Using VASP at the rev-vdW-DF2 level, we computed the effective electron mass and mean nearest-neighbour distance of 10 crystals of space group Amm2 that contain nitrogen. The table collects these results.

```
crystal    electron mass (mₑ)  mean nearest-neighbour distance (Å)
AlB5N6                    0.6                                 1.48
ScB7N8                    1.3                                 1.48
AlB2N3                    0.5                                 1.50
GaBN2                     0.6                                 1.56
Al3B3PN5                  0.4                                 1.61
Al3B3AsN5                 0.4                                 1.62
AlGa3B2N6                 0.3                                 1.64
AlBAsN                    0.5                                 1.67
GaBAsN                    0.3                                 1.68
InBAsN                    0.2                                 1.74
```

Crystals with a larger effective electron mass mostly have a smaller mean nearest-neighbour distance, although this is a tendency rather than a strict rule. AlBAsN and Al3B3PN5 go against this. The effective electron mass is larger for AlBAsN (0.5 mₑ) than for Al3B3PN5 (0.4 mₑ), whereas the mean nearest-neighbour distance of AlBAsN, 1.67 Å, is larger than that of Al3B3PN5, 1.61 Å. The effective electron mass is largest for ScB7N8, at 1.3 mₑ, and smallest for InBAsN, at 0.2 mₑ.